Crystals of space group Cmm2: effective hole mass, band gap, density and volume per atom

This table contains calculated values of the effective hole mass, band gap, density and volume per atom for 17 crystals of space group Cmm2. The calculations were made with r2SCAN in VASP 6.6.1.

| crystal | hole mass (mₑ) | band gap (eV) | density (g/cm³) | volume per atom (Å³) |
|---|---|---|---|---|
| TaAu3Te2S2 | 0.35 | 0.93 | 8.00 | 28.329 |
| HfSiGeSnO8 | 1.55 | 2.88 | 7.01 | 10.388 |
| Mg2TaSb3O12 | 1.59 | 2.62 | 6.44 | 11.277 |
| Ta2MoO8 | 2.37 | 1.58 | 6.38 | 13.863 |
| Si2GeSnO8 | 1.40 | 3.29 | 5.65 | 9.201 |
| Zn2CdSnTe2Se2 | 0.62 | 0.64 | 5.41 | 29.751 |
| NbCu3Te2S2 | 0.47 | 1.19 | 5.33 | 23.492 |
| Mg3Zn3Cd2Te8 | 0.32 | 1.97 | 4.90 | 32.060 |
| AlIn3Sb2P2 | 0.14 | 0.44 | 4.90 | 28.689 |
| V2WO8 | 1.86 | 1.26 | 4.86 | 12.847 |
| Al2Ga2SbAs3 | 0.17 | 0.82 | 4.60 | 24.352 |
| Mg3Zn3Cd2Se8 | 0.40 | 2.06 | 4.59 | 25.458 |
| Al3InSb2As2 | 0.20 | 0.88 | 4.47 | 27.361 |
| Sc3Al3Ga2As8 | 1.18 | 0.96 | 3.97 | 24.928 |
| Mg3CdTe2S2 | 0.50 | 1.82 | 3.71 | 28.229 |
| Mg3Zn3Cd2S8 | 0.56 | 2.75 | 3.53 | 22.055 |
| Mg3Zn2BeCd2S8 | 0.61 | 2.96 | 3.39 | 21.272 |

The volume per atom mostly decreases as the effective hole mass increases. An exception is Zn2CdSnTe2Se2: its effective hole mass is larger than that of Al2Ga2SbAs3 (0.62 mₑ against 0.17 mₑ), yet its volume per atom is larger (29.751 Å³ against 24.352 Å³). Averaged over the 5 crystals that contain oxygen, the effective hole mass is 1.75 mₑ. Over the other crystals it is 0.46 mₑ.